Minimum direct gap and mean nearest-neighbour distance for a set of crystals of four elements

This entry covers 7 crystals of four elements. Their minimum direct gap and mean nearest-neighbour distance were calculated with PBEsol, using VASP. The mean atomic mass needs no calculation. The formula fixes it.

```
crystal,structure,minimum direct gap (eV),mean nearest-neighbour distance (Å),mean atomic mass (u)
TaAlGe2O6,Fm-3m,1.993,2.043,44.92
K2LaCuCl6,Fm-3m,2.439,2.731,49.34
CsLaSn2O6,P4/mmm,1.392,2.212,60.52
Ca2YInSe5,Cmc2_1,1.327,2.747,75.42
K2TlSbBr6,Fm-3m,0.701,3.064,88.38
Cs2AgSbBr6,Fm-3m,1.834,2.989,97.49
LaBiSe2O,P4/nmm,0.641,2.594,104.37
```

Crystals with a higher mean atomic mass mostly have a smaller minimum direct gap. The tendency has exceptions. Cs2AgSbBr6 and Ca2YInSe5 do not fit the tendency. The mean atomic mass is 97.49 u for Cs2AgSbBr6 and 75.42 u for Ca2YInSe5. The minimum direct gap is 1.834 eV for Cs2AgSbBr6 and 1.327 eV for Ca2YInSe5, so the minimum direct gap of Cs2AgSbBr6 is larger. The largest minimum direct gap here is 2.439 eV, for K2LaCuCl6. The smallest is 0.641 eV, for LaBiSe2O.